Using PET-OMat-S as implemented in UPET, we computed the formation energy, mean nearest-neighbour distance and density of 15 crystals that contain copper. The table below summarizes these values. Unlike the other columns, the mean atomic mass comes from the formula rather than from the calculations. It should be kept in mind that the calculations say nothing about whether each of these crystals can actually be made, and some are known only on paper.

```
crystal       structure  formation energy (eV/atom)  mean nearest-neighbour distance (Å)  mean atomic mass (u)  density (g/cm³)
Cu3Au7               C2                        0.00                               2.7244                156.94            15.94
Mn6CuPt5           Pmmm                       −0.29                               2.6857                114.05            12.82
Cu3Ru              Pmmm                        0.21                               2.4941                 72.93             9.69
GaNi2Cu2Ag3        Pmmm                        0.04                               2.6124                 79.73             9.41
CuMo             P4/nmm                        0.24                               2.5781                 79.75             9.41
NiCu2Ag           I-4m2                        0.12                               2.6312                 73.41             9.41
CuAu3I4            R-3m                        0.04                               2.9405                145.26             9.15
CoCu4              I4/m                        0.13                               2.5301                 62.62             8.95
InNiCuSn           Pmm2                        0.02                               2.6352                 88.94             8.30
Zr5CuSn3       P6_3/mcm                       −0.56                               2.8493                 97.31             7.60
ScCu3            I4/mmm                       −0.17                               2.6971                 58.90             6.86
Al3CoCuRu          Amm2                       −0.52                               2.5153                 50.75             6.57
BaCu2As2           C2/m                       −0.51                               2.6446                 82.85             6.55
LaCu2Si2         I4/mmm                       −0.60                               2.5812                 64.43             6.24
Sr2CaMgCu4P4       C2/m                       −0.73                               2.5596                 51.48             4.52
```

The highest formation energy in the table belongs to CuMo (0.24 eV/atom), and the lowest belongs to Sr2CaMgCu4P4 (−0.73 eV/atom). The formation energy and the density largely move together, so a higher formation energy mostly comes with a higher density. An exception is CoCu4: its formation energy is higher than that of Mn6CuPt5 (0.13 eV/atom against −0.29 eV/atom), yet its density is lower (8.95 g/cm³ against 12.82 g/cm³). Another case that runs against the trend involves CuMo and Cu3Au7. Although the formation energy of CuMo is higher (0.24 eV/atom versus 0.00 eV/atom), its density (9.41 g/cm³) is lower than that of Cu3Au7 (15.94 g/cm³).